## Crystals of space group R3 that contain oxygen, lattice parameter a, formation energy, density and band gap

The table lists lattice parameter a, formation energy, density and band gap for 10 crystals of space group R3 that contain oxygen, all computed with PBE+D3 in SIESTA.

```
crystal	a (Å)	formation energy (eV/atom)	density (g/cm³)	band gap (eV)
CdPO3	5.51	-1.503	3.99	1.281
ZnCdP2O6	5.42	-1.529	3.90	1.392
MgZnSn2O6	5.38	-1.861	5.93	1.656
Lu2AlGaO6	5.33	-3.030	8.26	4.124
ZnPO3	5.30	-1.576	3.49	1.764
AlGaIn2O6	5.27	-2.020	6.39	1.851
AlGa2InO6	5.15	-2.057	6.04	2.347
MgZnGe2O6	5.05	-1.992	5.37	2.594
MgZnSiGeO6	4.92	-2.298	4.93	3.309
MgZnSi2O6	4.79	-2.612	4.40	4.499
```

Crystals with a larger lattice parameter a mostly have a smaller band gap. Compare Lu2AlGaO6 and AlGa2InO6: the lattice parameter a of Lu2AlGaO6 is larger (5.33 Å against 5.15 Å), while its band gap is larger (4.124 eV against 2.347 eV). MgZnSi2O6 4.79 Å, MgZnGe2O6 5.05 Å, MgZnSn2O6 5.38 Å: the lattice parameter a increases at each step down the group. CdPO3 tops the table in lattice parameter a with 5.51 Å, while MgZnSi2O6 sits at the bottom with 4.79 Å.